For 6 crystals of space group P3m1, the effective hole mass, minimum direct gap and effective electron mass shown below come from calculations with PBE+D3(BJ), run in Quantum ESPRESSO. Structural relaxation was done beforehand, with PBE. Unlike the other columns, the mean atomic mass needs no calculation, since the formula alone fixes it.

```
crystal     mean atomic mass (u)  hole mass (mₑ)  minimum direct gap (eV)  electron mass (mₑ)
MgZnSe2                       62           0.345                     1.55                0.13
Zn2Cd2SeS3                    66           0.342                     0.63                0.11
GaAlP2                        40           0.311                     1.65                0.36
MgZnTe2                       86           0.284                     1.22                0.11
Zn2TeSe                       84           0.196                     0.44                0.08
GaInP2                        62           0.181                     0.65                0.07
```

Looking at effective hole mass alone, MgZnSe2 leads with 0.345 mₑ, and GaInP2 trails with 0.181 mₑ. As a rule, effective hole mass and effective electron mass rise together in this table. Not every pair fits. With an effective hole mass of 0.345 mₑ, MgZnSe2 is ahead of GaAlP2 at 0.311 mₑ, but its effective electron mass of 0.13 mₑ is smaller than the 0.36 mₑ of GaAlP2.